## Computed linear thermal expansion coefficient at 300 K and density across crystals of space group Pm-3m

For 9 crystals of space group Pm-3m, linear thermal expansion coefficient at 300 K and density were computed with VASP at the PBEsol level and are collected below.

```
crystal  linear thermal expansion at 300 K (×10⁻⁶/K)  density (g/cm³)
Na8Se3S                                        25.37              2.5
SrCd3O4                                        16.43              7.3
Ca3PbS4                                        13.76              4.0
CaMg3O4                                        13.51              3.5
Ba3SrS4                                        13.49              4.3
TiGa3N4                                        11.60              6.8
YSc3Sb4                                        11.11              5.8
LaSc3P4                                        10.88              4.0
Ti3AlC                                          6.14              4.3
```

Densities range from 2.5 g/cm³ for Na8Se3S to 7.3 g/cm³ for SrCd3O4. We see no systematic dependence of linear thermal expansion coefficient at 300 K on density here. On average, density is 3.6 g/cm³ for the 3 crystals that contain sulfur and 5.3 g/cm³ for the rest.